This table contains calculated mean nearest-neighbour distance, density and minimum direct gap for 9 crystals of space group P6_3. Method: PBEsol. Program: VASP.

```json
[
  {"crystal": "AgIO3", "mean nearest-neighbour distance (Å)": 1.9595, "density (g/cm³)": 5.8, "minimum direct gap (eV)": 2.0},
  {"crystal": "LiSe3I", "mean nearest-neighbour distance (Å)": 2.6189, "density (g/cm³)": 3.2, "minimum direct gap (eV)": 1.4},
  {"crystal": "SbCl3", "mean nearest-neighbour distance (Å)": 2.4105, "density (g/cm³)": 3.1, "minimum direct gap (eV)": 3.1},
  {"crystal": "KIO3", "mean nearest-neighbour distance (Å)": 1.9812, "density (g/cm³)": 2.9, "minimum direct gap (eV)": 4.4},
  {"crystal": "KGaGeO4", "mean nearest-neighbour distance (Å)": 1.9277, "density (g/cm³)": 3.7, "minimum direct gap (eV)": 3.3},
  {"crystal": "SbBr3", "mean nearest-neighbour distance (Å)": 2.5989, "density (g/cm³)": 4.4, "minimum direct gap (eV)": 2.2},
  {"crystal": "LuH3O3", "mean nearest-neighbour distance (Å)": 1.1719, "density (g/cm³)": 6.7, "minimum direct gap (eV)": 3.8},
  {"crystal": "LiS3I", "mean nearest-neighbour distance (Å)": 2.3944, "density (g/cm³)": 2.3, "minimum direct gap (eV)": 1.8},
  {"crystal": "SbI3", "mean nearest-neighbour distance (Å)": 2.9143, "density (g/cm³)": 5.3, "minimum direct gap (eV)": 1.2}
]
```

Where the minimum direct gap is larger, the mean nearest-neighbour distance is mostly smaller. The tendency does not hold in every case. Compare SbCl3 and AgIO3: the former has the larger minimum direct gap (3.1 eV against 2.0 eV), but its mean nearest-neighbour distance is larger (2.4105 Å against 1.9595 Å). Minimum direct gap: 4.4 eV (KIO3) against 3.3 eV (KGaGeO4). Mean nearest-neighbour distance: 1.9812 Å (KIO3) against 1.9277 Å (KGaGeO4). Here too the minimum direct gap of KIO3 is larger and its mean nearest-neighbour distance is larger, contrary to the tendency. The series SbCl3 3.1 eV, SbBr3 2.2 eV, SbI3 1.2 eV shows the minimum direct gap falling at each step as the varied element moves down its group. Averaged over the 4 crystals that contain oxygen, the minimum direct gap is 3.4 eV. Over the others it is 1.9 eV. The largest minimum direct gap in the table belongs to KIO3 (4.4 eV), the smallest minimum direct gap to SbI3 (1.2 eV).